**Mean nearest-neighbour distance and maximum zone-centre phonon frequency without LO shift, crystals that contain zinc**

Table lists 15 crystals that contain zinc with mean nearest-neighbour distance and maximum zone-centre phonon frequency without LO shift, calculated with PET-OMat-S in UPET.

```
crystal             mean nearest-neighbour distance (Å)  max. phonon at Γ, no LO shift (cm⁻¹)
Ac2ZnPb (Heusler)                                  3.52                                    85
Ca2ZnBi2 (Ibam)                                    2.97                                   182
ZnAu5 (R32)                                        2.91                                   144
Zn2CdHgTe4 (I-4)                                   2.73                                   167
Zn6GaBi (R-3m)                                     2.71                                   162
Zn2AlAuTe4 (I-42m)                                 2.68                                   299
BaZn2P2 (P-3m1)                                    2.65                                   284
MgZnPbSe3 (P3m1)                                   2.62                                   285
Zn2Ni3Sn2 (C2/m)                                   2.50                                   239
ZrZnCu2S4 (I-4)                                    2.34                                   356
NaZnHCl2 (Pmmm)                                    2.34                                  1471
SrZnO2 (P4/mmm)                                    2.20                                   458
La2TiZnO6 (P4/mmm)                                 2.10                                   677
ZnRuB4 (Pmm2)                                      1.90                                   771
LiZnAsO4 (I-4)                                     1.81                                   767
```

Where the mean nearest-neighbour distance is larger, the maximum zone-centre phonon frequency without LO shift is mostly lower. Zn2AlAuTe4 vs Zn2Ni3Sn2: the mean nearest-neighbour distance of Zn2AlAuTe4 is larger (2.68 Å vs 2.50 Å), its maximum zone-centre phonon frequency without LO shift higher (299 cm⁻¹ vs 239 cm⁻¹). Contrary to the trend. The largest mean nearest-neighbour distance belongs to Ac2ZnPb (3.52 Å) and the smallest to LiZnAsO4 (1.81 Å).